**Effective hole mass, effective electron mass and minimum direct gap for a set of crystals of space group R3**

Calculations with PBE in CP2K were performed for 9 crystals of space group R3, and the resulting effective hole mass, effective electron mass and minimum direct gap are collected in the table below. Relaxation of the crystal structures had been carried out with PBEsol in advance. The mean atomic mass is determined by the formula alone and does not come from the calculations.

| crystal | mean atomic mass (u) | hole mass (mₑ) | electron mass (mₑ) | minimum direct gap (eV) |
|---|---|---|---|---|
| LaY3O6 | 50 | 1.8 | 0.6 | 4.6 |
| B6PN5 | 14 | 1.4 | 0.4 | 4.0 |
| Mg2HfSnO6 | 44 | 1.9 | 0.4 | 3.6 |
| Mg2TiSiO6 | 22 | 1.7 | 2.2 | 3.5 |
| ScAlGaInO6 | 35 | 1.6 | 0.3 | 3.5 |
| LaSc2BiO6 | 53 | 7.2 | 0.7 | 3.0 |
| LiSn2BiO6 | 55 | 1.7 | 1.0 | 2.6 |
| GaInSn2O6 | 52 | 1.9 | 1.1 | 1.5 |
| Hf3Ge3N8 | 62 | 1.4 | 0.3 | 1.5 |

As a rule, the crystals with the larger minimum direct gap are those with the lower mean atomic mass. An exception is found in LaY3O6 and Mg2TiSiO6: LaY3O6 has the larger minimum direct gap of the two (4.6 eV against 3.5 eV), yet its mean atomic mass is higher than that of Mg2TiSiO6 (50 u against 22 u).